We calculated the distance to the site's neighbours, change in volume per atom and substitution energy of 14 antimony-doped crystals with MACE-MPA-0, using MACE, and collect the values below.

```
crystal	crystal structure	defect	mean distance to neighbours (Å)	change in volume (%)	substitution energy (eV)
Sn5Se3S2	C2/m	Sb-doped, cell of 30 atoms	3.07	2.9	1.0
Si5GeN8	I-4	Sb-doped, cell of 28 atoms	2.04	4.7	4.8
Ba2ZrO4	I4/mmm	Sb-doped, cell of 35 atoms	2.04	-0.1	5.6
Ge7Sn	Pmm2	Sb-doped, cell of 32 atoms	2.66	0.2	0.2
Ga5BAs6	Pmm2	Sb-doped, cell of 24 atoms	2.61	2.1	0.7
TiMo3N4	P-6m2	Sb-doped, cell of 32 atoms	2.34	2.3	4.7
AuSn2	Pbca	Sb-doped, cell of 24 atoms	2.87	0.1	0.1
SiC	P6_3mc	Sb-doped, +1.2% biaxial strain in the (0001) plane, cell of 32 atoms	2.07	1.5	3.6
SiGe3	R3m	Sb-doped, cell of 28 atoms	2.64	2.0	0.3
InGaZnO4	R3m	Sb-doped, cell of 28 atoms	2.22	4.0	2.1
Cd2TeSe	P3m1	Sb-doped, cell of 36 atoms	2.79	0.0	1.2
TiTaO4	Cmmm	Sb-doped, −1% biaxial strain in the (100) plane, cell of 24 atoms	2.22	1.7	4.4
LiScS2	R-3m	Sb-doped, cell of 28 atoms	2.78	3.3	3.6
LaOs4P12	Im-3	Sb-doped, cell of 34 atoms	2.53	2.1	1.6
```

Sb-doped Ba2ZrO4 reaches the highest substitution energy in the table (5.6 eV), while Sb-doped AuSn2 has the lowest (0.1 eV). As the substitution energy grows, the distance to the site's neighbours tends to fall, though not in every case. Compare Sb-doped Sn5Se3S2 and Sb-doped Ge7Sn: the substitution energy is 1.0 eV for Sb-doped Sn5Se3S2 and 0.2 eV for Sb-doped Ge7Sn, while the distance to the site's neighbours is 3.07 Å and 2.66 Å. Against the tendency, the distance to the site's neighbours of Sb-doped Sn5Se3S2 is larger. Crystals that contain tin (3 in the table) reach a mean substitution energy of 0.4 eV, compared with 3.0 eV for the rest.

Each defect is neutral, and its energy assumes atoms are exchanged with the pure elements.